### Crystals of three elements: band gaps

The following data cover 12 crystals of three elements. Their band gaps were calculated with revPBE, using Quantum ESPRESSO. Each structure had first been relaxed with PBEsol. The mean atomic mass requires no calculation, being determined by the formula.

```
crystal   structure  mean atomic mass (u)  band gap (eV)
Li2ZrN2       P-3m1                 26.62            1.8
ZrSiO4         Cmmm                 30.55            1.5
Sc5GaN6       P-6m2                 31.55            1.1
SnSiO4         Pnc2                 35.13            2.5
TiNb3O8       P-43m                 37.88            0.0
Sc3In2N5     I4/mmm                 43.45            0.5
LaFeO3         R-3c                 48.55            0.7
ZnCdO2       Pmc2_1                 52.45            0.2
FeNi2Pt        Cmmm                 92.08            0.0
NiPtGe2      Pmn2_1                 99.76            0.0
CoPtGe2        P2_1                 99.82            0.0
In3Sb2As       P3m1                110.48            0.0
```

There is a general tendency for a higher mean atomic mass to be accompanied by a smaller band gap. Compare ZnCdO2 with TiNb3O8: the mean atomic mass is 52.45 u for ZnCdO2 and 37.88 u for TiNb3O8, so higher for ZnCdO2, whereas the band gap of ZnCdO2, 0.2 eV, is larger than that of TiNb3O8, 0.0 eV. Of the crystals listed, 3 contain platinum. Their mean band gap is 0.0 eV, compared with 0.9 eV for the others.